Below are 6 point defects in crystals that contain germanium with their gap between filled and empty levels and maximum atomic spin moment. Every value comes from an HSE06@PBE calculation in GPAW. The geometries are those obtained by relaxing each crystal with r2SCAN.

```
crystal	crystal structure	defect	gap between filled and empty levels (eV)	max. spin moment of an atom (μB)
Ge2Se3S	C2	4.17% As	1.43	0.28
Si3Ge3N8	C2	N vacancy (site 3 of 4), cell of 27 atoms	1.00	0.19
Si5GeN8	Cc	C-doped, cell of 28 atoms	2.08	0.23
Si2GeSnO8	P1	B-doped, cell of 24 atoms	1.51	0.30
K2GeAs2	Ibam	As vacancy, cell of 29 atoms	0.66	0.09
Si3GeO8	C2	B-doped, cell of 24 atoms	1.08	0.16
```

In general, the maximum atomic spin moment is larger where the gap between filled and empty levels is larger, though not in every case. C-doped Si5GeN8 and Ge2Se3S with 4.17% As go against the tendency. With 2.08 eV against 1.43 eV, the gap between filled and empty levels of C-doped Si5GeN8 is larger, while its maximum atomic spin moment, 0.23 μB, is smaller than that of Ge2Se3S with 4.17% As, 0.28 μB. The gap between filled and empty levels ranges from 0.66 eV for the As vacancy in K2GeAs2 to 2.08 eV for C-doped Si5GeN8.